The table collects calculated net spin moment per atom and volume per atom for 17 crystals that contain copper. The method was PBE+U, and the program VASP 6.6.1.

| crystal | structure | net moment per atom (μB) | volume per atom (Å³) |
|---|---|---|---|
| Li2FeCuF7 | Imma | 0.364 | 12.1 |
| GdCu8Au2Ru | P6_3/mmc | 0.593 | 14.7 |
| Gd2GaCu2 | Cmce | 3.015 | 20.6 |
| YCr3CuO8 | P3m1 | 0.462 | 11.9 |
| EuCu4P12 | Im-3 | 0.415 | 16.2 |
| ZrMnCu2F8 | I-4 | 0.417 | 12.6 |
| Mn2Cu3AgF12 | Cmmm | 0.333 | 12.9 |
| FeCo3Cu3O8 | R-3m | 0.800 | 13.0 |
| Sr2Ni2CuO5 | Cmmm | 0.000 | 13.5 |
| FeNiCu2O4 | P2/c | 0.750 | 11.5 |
| Gd2Cu4Au2As5 | I4/mmm | 1.094 | 18.7 |
| CrCuAgF6 | P4_2nm | 0.222 | 13.4 |
| Cr4Cu3PbO12 | R-3 | 0.250 | 10.3 |
| Cs3CrCuO4 | Amm2 | 0.333 | 22.0 |
| MgCrCu2F7 | Imma | 0.273 | 13.1 |
| Gd2Cu3P4 | Ibam | 0.000 | 16.8 |
| ZnFeCuF6 | P4_2nm | 0.556 | 12.2 |

Knowing the volume per atom of a crystal in this table tells us little about its net spin moment per atom. Of all the crystals listed, Cs3CrCuO4 has the largest volume per atom (22.0 Å³) and Cr4Cu3PbO12 the smallest (10.3 Å³).

These calculations cannot tell us whether every crystal listed can be made in practice, and several exist only on paper.